For this exercise we took 15 crystals of space group I4/m that contain oxygen and calculated their density and mean nearest-neighbour distance with PET-MAD-S 1.6, using UPET. The results are in the table. The mean atomic mass depended only on the formula, so it was not part of the calculated results.

| crystal | density (g/cm³) | mean nearest-neighbour distance (Å) | mean atomic mass (u) |
|---|---|---|---|
| Li4NbO4 | 3.2 | 1.923 | 20.52 |
| Sc2ZnSiO6 | 4.8 | 1.852 | 27.94 |
| NiO2 | 4.9 | 1.841 | 30.23 |
| MoTeO6 | 5.1 | 1.891 | 39.94 |
| Ba2CaMoO6 | 5.7 | 2.139 | 50.67 |
| Sr2TiSnO6 | 5.8 | 2.099 | 43.78 |
| Sr2ZrSnO6 | 5.9 | 2.170 | 48.12 |
| Ba2CaTeO6 | 6.0 | 2.172 | 53.83 |
| La2ScAlO6 | 6.2 | 2.036 | 44.58 |
| Sr2MgWO6 | 6.4 | 2.072 | 47.94 |
| Sr2HfTiO6 | 6.5 | 2.104 | 49.76 |
| MgZn2WO6 | 6.7 | 1.954 | 43.49 |
| Sr2ZnWO6 | 6.9 | 2.070 | 52.05 |
| TiSnPb2O6 | 8.8 | 2.114 | 67.70 |
| CuWPb2O6 | 9.8 | 2.079 | 75.78 |

As a rule, a higher mean atomic mass went along with a larger mean nearest-neighbour distance in this table. The rule was a tendency, and it had exceptions. Not all crystals followed this. Compared with Sr2ZrSnO6, CuWPb2O6 had a higher mean atomic mass, 75.78 u against 48.12 u, and still a smaller mean nearest-neighbour distance, 2.079 Å against 2.170 Å. Sr2ZnWO6 was also an exception: its mean atomic mass was higher than that of Sr2TiSnO6 (52.05 u against 43.78 u), yet its mean nearest-neighbour distance was smaller (2.070 Å against 2.099 Å). The mean nearest-neighbour distance was largest for Ba2CaTeO6 at 2.172 Å and smallest for NiO2 at 1.841 Å.